Longitudinal speed of sound, Debye temperature and elastic constant C13 of crystals that contain indium

Below are 13 crystals that contain indium. For each, longitudinal speed of sound, Debye temperature and elastic constant C13 were calculated with r2SCAN+rVV10, using the unnamed code.

```json
[
  {"crystal": "YScInN3", "structure": "P3m1", "longitudinal speed of sound (km/s)": 7.4, "elastic Debye temperature (K)": 599.56, "C13 (GPa)": 97},
  {"crystal": "InBO3", "structure": "R-3c", "longitudinal speed of sound (km/s)": 7.2, "elastic Debye temperature (K)": 572.80, "C13 (GPa)": 124},
  {"crystal": "ScAlIn2O6", "structure": "P-6m2", "longitudinal speed of sound (km/s)": 7.2, "elastic Debye temperature (K)": 541.30, "C13 (GPa)": 123},
  {"crystal": "ScInO3", "structure": "R-3", "longitudinal speed of sound (km/s)": 7.1, "elastic Debye temperature (K)": 536.89, "C13 (GPa)": 124},
  {"crystal": "YIn2N3", "structure": "P-3m1", "longitudinal speed of sound (km/s)": 6.4, "elastic Debye temperature (K)": 510.09, "C13 (GPa)": 97},
  {"crystal": "YGaInN3", "structure": "P3m1", "longitudinal speed of sound (km/s)": 6.3, "elastic Debye temperature (K)": 463.30, "C13 (GPa)": 99},
  {"crystal": "AlInCu2O4", "structure": "P-3m1", "longitudinal speed of sound (km/s)": 6.2, "elastic Debye temperature (K)": 438.28, "C13 (GPa)": 114},
  {"crystal": "In2O3", "structure": "R-3", "longitudinal speed of sound (km/s)": 5.8, "elastic Debye temperature (K)": 431.69, "C13 (GPa)": 83},
  {"crystal": "In2S3", "structure": "R-3c", "longitudinal speed of sound (km/s)": 5.0, "elastic Debye temperature (K)": 285.72, "C13 (GPa)": 58},
  {"crystal": "In2AsP", "structure": "P3m1", "longitudinal speed of sound (km/s)": 4.5, "elastic Debye temperature (K)": 269.32, "C13 (GPa)": 36},
  {"crystal": "In2SbP", "structure": "P3m1", "longitudinal speed of sound (km/s)": 4.1, "elastic Debye temperature (K)": 232.30, "C13 (GPa)": 30},
  {"crystal": "InCuSe2", "structure": "I-42d", "longitudinal speed of sound (km/s)": 4.1, "elastic Debye temperature (K)": 230.12, "C13 (GPa)": 56},
  {"crystal": "InAgSe2", "structure": "I-42d", "longitudinal speed of sound (km/s)": 3.5, "elastic Debye temperature (K)": 162.60, "C13 (GPa)": 49}
]
```

Where the Debye temperature is higher, the longitudinal speed of sound is mostly higher too. The longitudinal speed of sound is highest for YScInN3 (7.4 km/s) and lowest for InAgSe2 (3.5 km/s).

The calculations say nothing about whether each crystal can be made. Some of them exist only on paper.